Summary of electron affinity, ionisation energy and band gap for films that contain nitrogen

Below are the electron affinity, ionisation energy and band gap of 7 films that contain nitrogen, as calculated using PW91 in Quantum ESPRESSO. Structural relaxation was carried out separately, with PBE, prior to these calculations.

```
crystal         crystal structure                     film  electron affinity (eV)  ionisation energy (eV)  band gap (eV)
Si3N4(0001)                P6_3/m                    7.3 Å                   3.982                   5.835            1.9
Sc5AlN6(100)                 C2/m                   14.2 Å                   2.975                   3.196            0.2
MgSiN2(110)                 I-42d                    6.5 Å                   2.933                   5.261            2.3
LuScN2(001)                     –  10 Å, Sc at the surface                   3.641                   3.985            0.3
NbN(110)                   I4_1md                    5.1 Å                   2.896                   3.042            0.1
LuN(001)                        –  10 Å, Lu at the surface                   2.965                   3.321            0.4
Sc2AlN3(10-10)              P-3m1                   10.8 Å                   3.038                   3.981            0.9
```

The data suggest that the ionisation energy is generally higher for crystals with a larger band gap. This does not hold for every pair. MgSiN2(110) has the larger band gap (2.3 eV against 1.9 eV for Si3N4(0001)), yet its ionisation energy is lower: 5.261 eV against 5.835 eV. MgSiN2(110) shows the largest band gap in the table, at 2.3 eV, whilst NbN(110) shows the smallest, at 0.1 eV.